# A table of calculated band gaps for crystals of space group Cm that contain sulfur

Calculations with r2SCAN+D3(BJ) in VASP gave the band gaps for 14 crystals of space group Cm that contain sulfur, which are tabulated below. All calculations used structures previously relaxed with PBE+D3(BJ). Values of the mean atomic mass were taken from the formula of each crystal rather than from the calculations.

```json
[
  {"crystal": "Sb6Te6Se2S", "band gap (eV)": 0.35, "mean atomic mass (u)": 112.4},
  {"crystal": "GaAuSeS", "band gap (eV)": 0.00, "mean atomic mass (u)": 94.4},
  {"crystal": "GaInSeS", "band gap (eV)": 1.41, "mean atomic mass (u)": 73.9},
  {"crystal": "AlGa2In3Se4S2", "band gap (eV)": 1.16, "mean atomic mass (u)": 74.2},
  {"crystal": "In4TeSe2S", "band gap (eV)": 0.64, "mean atomic mass (u)": 97.1},
  {"crystal": "AlGaIn4Se3S3", "band gap (eV)": 1.71, "mean atomic mass (u)": 74.1},
  {"crystal": "AlInS3", "band gap (eV)": 1.39, "mean atomic mass (u)": 47.6},
  {"crystal": "Al3In3Se4S2", "band gap (eV)": 1.43, "mean atomic mass (u)": 67.1},
  {"crystal": "In4Te2SeS", "band gap (eV)": 0.50, "mean atomic mass (u)": 103.2},
  {"crystal": "Sb4Te3S3", "band gap (eV)": 0.20, "mean atomic mass (u)": 96.6},
  {"crystal": "In4Se3S", "band gap (eV)": 0.80, "mean atomic mass (u)": 91.0},
  {"crystal": "BiSb3Te5S", "band gap (eV)": 0.17, "mean atomic mass (u)": 124.4},
  {"crystal": "In2SeS", "band gap (eV)": 0.95, "mean atomic mass (u)": 85.2},
  {"crystal": "Bi4Te3S3", "band gap (eV)": 0.64, "mean atomic mass (u)": 131.5}
]
```

Of the crystals listed, AlGaIn4Se3S3 had the largest band gap (1.71 eV) and GaAuSeS the smallest (0.00 eV). The data showed a general tendency for the band gap to be smaller where the mean atomic mass was higher. One deviation concerned Bi4Te3S3 and GaAuSeS. Although Bi4Te3S3 had the higher mean atomic mass, with 131.5 u against 94.4 u, its band gap (0.64 eV) was larger than that of GaAuSeS (0.00 eV). AlGaIn4Se3S3 and AlInS3 formed a further exception: the mean atomic mass of AlGaIn4Se3S3 was higher (74.1 u against 47.6 u), whereas its band gap was larger (1.71 eV against 1.39 eV). The 4 crystals that contain aluminium had a mean band gap of 1.42 eV, compared with 0.57 eV for the others.